**Table of surface energy and mean nearest-neighbour distance, films with (110) faces that contain copper**

This memo covers 10 films with (110) faces that contain copper. For each, surface energy and mean nearest-neighbour distance were calculated with PBEsol, using VASP.

```
crystal	crystal structure	film	surface energy (J/m²)	mean nearest-neighbour distance (Å)
NiCuSe2S2(110)	P2/m	5.8 Å	0.26	2.2609
GaCuSe2(110)	I-42d	4.0 Å	0.36	2.3395
AlCuSe2(110)	I-42d	7.9 Å	0.46	2.3535
Al3Cu2Ag(110)	P2/m	4.8 Å	0.90	2.4007
AlCuRu(110)	half-Heusler	4.0 Å	1.45	2.4242
Al2NiCu(110)	P4/mmm	8.2 Å	1.51	2.4628
Al4CuPt(110)	Cmme	8.9 Å	1.30	2.4962
NiCu2Pt(110)	Pmm2	8.5 Å	1.80	2.5146
TiCuRuW(110)	P4mm	4.4 Å	2.08	2.5514
HfCu(110)	CsCl type	6.8 Å	1.93	2.7098
```

Crystals with a larger mean nearest-neighbour distance mostly have a higher surface energy as well. Compare Al4CuPt(110) and AlCuRu(110). Mean nearest-neighbour distance: 2.4962 Å and 2.4242 Å. Surface energy: 1.30 J/m² and 1.45 J/m². So Al4CuPt(110) has the larger mean nearest-neighbour distance but the lower surface energy.